This table gives 8 films with (010) faces and their mean nearest-neighbour distance, ionisation energy and surface energy. All values come from PBEsol calculations run in GPAW.

| crystal | crystal structure | film | mean nearest-neighbour distance (Å) | ionisation energy (eV) | surface energy (J/m²) |
|---|---|---|---|---|---|
| AlBN2(010) | Pmc2_1 | 15.0 Å | 1.66 | 5.306 | 2.9 |
| TaAlO4(010) | C2/c | 5.0 Å | 1.84 | 6.788 | 1.8 |
| MgZnO2(010) | Pmc2_1 | 11.2 Å | 1.93 | 5.212 | 1.3 |
| CaF2(010) | Pnma | 7.1 Å | 2.24 | 7.874 | 0.6 |
| Cu2GeSe3(010) | Cc | 17.6 Å | 2.37 | 4.853 | 0.4 |
| CdAs(010) | Pbca | 7.8 Å | 2.55 | 4.606 | 0.5 |
| Cd2HgTe2S(010) | Imm2 | 8.9 Å | 2.63 | 5.184 | 0.2 |
| In3Sb2P(010) | Imm2 | 13.4 Å | 2.64 | 4.584 | 0.4 |

The smallest mean nearest-neighbour distance is found for AlBN2(010), with 1.66 Å. The largest is found for In3Sb2P(010), with 2.64 Å. Most crystals with a larger mean nearest-neighbour distance show a lower surface energy. The tendency does not hold for CdAs(010) and Cu2GeSe3(010). The mean nearest-neighbour distance of CdAs(010) is larger: 2.55 Å against 2.37 Å. But its surface energy is higher: 0.5 J/m² against 0.4 J/m².